### Survey of maximum atomic spin moment and band gap across crystals that contain oxygen

Listed below are 12 crystals that contain oxygen together with their maximum atomic spin moment and band gap, each obtained from a TASK calculation in VASP 6.6.1. The geometries used here are not relaxed with the same method as the properties. They come from an earlier relaxation with r2SCAN.

```
crystal            max. spin moment of an atom (μB)  band gap (eV)
BaSrRu2O6 (Imm2)                                1.6           0.00
Ba2TaFeO6 (Fm-3m)                               4.3           1.77
Mn3MoO6 (R-3)                                   4.5           0.54
ZrVO4 (Pc)                                      1.1           0.32
Mg2ZnNiO4 (Pm)                                  1.7           0.42
VO2 (rutile)                                    1.2           0.00
VO2 (Pbcn)                                      1.3           0.00
ZnCuSn2O6 (R3)                                  0.7           0.00
Mn3TeO6 (R-3)                                   4.6           1.43
TiNbV2O8 (P2/m)                                 1.6           0.00
VSnO4 (Cmmm)                                    1.1           0.44
Mn3WO6 (R-3)                                    4.6           1.63
```

On balance, a larger maximum atomic spin moment goes with a larger band gap in this set. BaSrRu2O6 and VSnO4 illustrate an exception: the maximum atomic spin moment of BaSrRu2O6 (1.6 μB) is larger than that of VSnO4 (1.1 μB), but the band gap of BaSrRu2O6 (0.00 eV) is smaller than that of VSnO4 (0.44 eV). Splitting the table, the 3 entries that contain manganese average 4.6 μB in maximum atomic spin moment, compared with 1.6 μB for the others.